The table lists 9 crystals of space group R-3m that contain tungsten together with their density, formation energy and mean nearest-neighbour distance. All values were calculated with SevenNet-l3i5 in SevenNet.

| crystal | density (g/cm³) | formation energy (eV/atom) | mean nearest-neighbour distance (Å) |
|---|---|---|---|
| TiW2B6 | 10.0 | -0.479 | 1.9418 |
| CoNiW2Si2 | 10.2 | 0.051 | 2.3901 |
| ZrW3C4 | 13.0 | -0.114 | 2.2069 |
| NbW | 13.2 | 0.082 | 2.8529 |
| CuW | 14.2 | 0.495 | 2.7199 |
| NiW | 14.5 | 0.130 | 2.6540 |
| TaWC2 | 14.8 | -0.214 | 2.2090 |
| RuW | 15.6 | 0.070 | 2.7797 |
| Re2W3 | 19.5 | 0.039 | 2.7053 |

The highest formation energy in the table belongs to CuW, at 0.495 eV/atom. The lowest belongs to TiW2B6, at -0.479 eV/atom. The mean nearest-neighbour distance and the formation energy go roughly hand in hand here. A larger mean nearest-neighbour distance generally comes with a higher formation energy. An example against the trend is NbW compared with CuW. With 2.8529 Å against 2.7199 Å, NbW has the larger mean nearest-neighbour distance. Its formation energy, however, is lower: 0.082 eV/atom against 0.495 eV/atom. Next, compare RuW with NiW. This comparison also goes against the tendency. The mean nearest-neighbour distance is 2.7797 Å for RuW and 2.6540 Å for NiW, so the mean nearest-neighbour distance of RuW is larger. The formation energy is 0.070 eV/atom for RuW and 0.130 eV/atom for NiW. Thus the formation energy of RuW is lower than that of NiW. The mean nearest-neighbour distance hardly separates CuW from Re2W3: 2.7199 Å against 2.7053 Å. The formation energy separates them clearly: 0.495 eV/atom against 0.039 eV/atom.